## Calculated outward shift of the neighbours, defect formation energy and maximum shift of a host atom for point defects in crystals that contain sulfur

For 11 point defects in crystals that contain sulfur, the outward shift of the neighbours, defect formation energy and maximum shift of a host atom were computed at the PBE+D3(BJ) level with GPAW. The values are given in the table.

```
crystal      crystal structure                                             defect  mean outward shift of neighbours (Å)  defect formation energy (eV)  max. shift of a host atom (Å)
GaInS2                   P-6m2                Ga-on-In antisite, cell of 32 atoms                                  -0.1                        -0.295                          0.189
Ga8Te3Se3S2               P3m1         Ga vacancy (site 2 of 8), cell of 47 atoms                                  -0.5                         1.599                          0.904
Mo4Te2Se3S3               P3m1  Te-on-Se antisite (site 1 of 3), cell of 36 atoms                                   0.1                         0.696                          0.073
SnSeS                     P3m1                 S-on-Sn antisite, cell of 27 atoms                                  -0.1                         2.261                          0.162
W4Se3S5                   P3m1         Se vacancy (site 2 of 3), cell of 35 atoms                                  -0.1                         2.828                          0.067
Ta2WMoS8                  Pmm2         Ta vacancy (site 2 of 2), cell of 23 atoms                                   0.0                         6.676                          0.073
Al4Se3S                   P3m1         Al vacancy (site 3 of 4), cell of 31 atoms                                  -0.7                         2.471                          1.224
W2TeS3                    P3m1                       Te vacancy, cell of 23 atoms                                  -0.1                         1.621                          0.120
NbWSe2S2                  P3m1  Se-on-S antisite (next to 3 Nb), cell of 24 atoms                                   0.0                         0.563                          0.041
TiSnS4                    P2/m                 S-on-Sn antisite, cell of 24 atoms                                  -0.1                         1.991                          0.211
Hf2SnS6                  P-3m1          S vacancy (site 1 of 3), cell of 35 atoms                                   0.1                         4.305                          0.062
```

A larger maximum shift of a host atom was, as a rule, accompanied by a smaller outward shift of the neighbours. Against this tendency, the maximum shift of a host atom of the Te-on-Se antisite in Mo4Te2Se3S3 (0.073 Å) exceeded that of the Se-on-S antisite in NbWSe2S2 (0.041 Å), while the outward shift of the neighbours of the Te-on-Se antisite in Mo4Te2Se3S3, at 0.1 Å, was larger than that of the Se-on-S antisite in NbWSe2S2, at 0.0 Å. The extremes of the maximum shift of a host atom were 1.224 Å for the Al vacancy in Al4Se3S and 0.041 Å for the Se-on-S antisite in NbWSe2S2.